**Crystals that contain nitrogen: longitudinal speed of sound, mean nearest-neighbour distance and transverse speed of sound**

This table contains 19 crystals that contain nitrogen together with their longitudinal speed of sound, mean nearest-neighbour distance and transverse speed of sound, each calculated with PET-OMat-S as implemented in UPET 0.3.1.

```
crystal,longitudinal speed of sound (km/s),mean nearest-neighbour distance (Å),transverse speed of sound (km/s)
Si4GePbN8 (I-4),8.105,1.7802,4.55
Al2PN (R3m),8.398,2.0376,4.72
GaIn2N3 (P3m1),5.766,2.0707,3.14
Al2PN (P-4m2),8.812,2.0727,5.03
Mn6PtOsN2 (P4/mmm),4.685,2.0791,2.70
TiCrN2 (P-3m1),8.415,2.0812,4.88
TiVN2 (P-3m1),9.165,2.0917,5.19
NbRuN (P4/nmm),7.094,2.1149,3.99
ZrCr2MoN4 (P3m1),7.738,2.1229,4.58
VCrMo4N6 (P3m1),8.476,2.1275,5.03
YGaIn3N5 (R3m),5.346,2.1327,2.57
TiW2CN2 (Amm2),6.861,2.1690,3.97
Ga3P2N (P3m1),5.935,2.1794,3.42
NbMo3N4 (P2/m),8.286,2.1822,4.82
Hf3VN4 (Imm2),6.071,2.1943,3.39
Ta2Nb2CrN5 (P-6m2),7.132,2.1971,4.11
Sc5AlInN7 (Cm),8.612,2.1982,5.12
YSc2InN4 (P2/m),7.480,2.2962,4.39
Zr7HfC5N3 (Cm),7.664,2.3134,4.64
```

No clear relation between the longitudinal speed of sound and the mean nearest-neighbour distance is apparent in this table. Zr7HfC5N3 has the largest mean nearest-neighbour distance of all entries, 2.3134 Å, while Si4GePbN8 has the smallest mean nearest-neighbour distance, 1.7802 Å.